## Minimum direct gaps of crystals that contain oxygen

The table lists the minimum direct gaps of 18 crystals that contain oxygen, calculated with LDA+U in Quantum ESPRESSO 7.5. The crystal structures had been relaxed with PBEsol before these calculations. Mean atomic masses were taken from the formulas and did not come from the calculations.

```
crystal     structure  minimum direct gap (eV)  mean atomic mass (u)
ZrHf2TiO8       P-42m                      3.6                    52
YTaO4          I4_1/a                      4.6                    56
CaTi2SnO6        P4mm                      2.9                    35
Sr2ZrTiO6        I4/m                      3.0                    41
TiO2         P4_2/mnm                      2.0                    27
CuSbSe2O8          Pm                      0.9                    39
Sr2ZrTiO6        P4mm                      2.7                    41
YNbO4          I4_1/a                      4.0                    41
La2YAu3O6        C2/m                      2.6                    88
LiHfTiBiO6      F-43m                      1.3                    54
Na2GaCoO4        C2/m                      2.6                    30
ScZnAlO4          R3m                      2.7                    29
BaSrTi2O6        I4mm                      2.2                    42
KHfTiBiO6       F-43m                      1.3                    57
MgZnO2           R-3m                      3.2                    30
InSi2SbO8       I-4m2                      1.2                    35
YAsO4          I4_1/a                      3.8                    38
VInO4            Cmmm                      0.9                    38
```

In these results, mean atomic mass and minimum direct gap did not appear to be related in any clear way. The mean minimum direct gap was 3.8 eV for the 4 crystals that contain yttrium, and 2.2 eV for the rest. It was not shown by calculations of this kind that all of these crystals can be made, and some exist only on paper.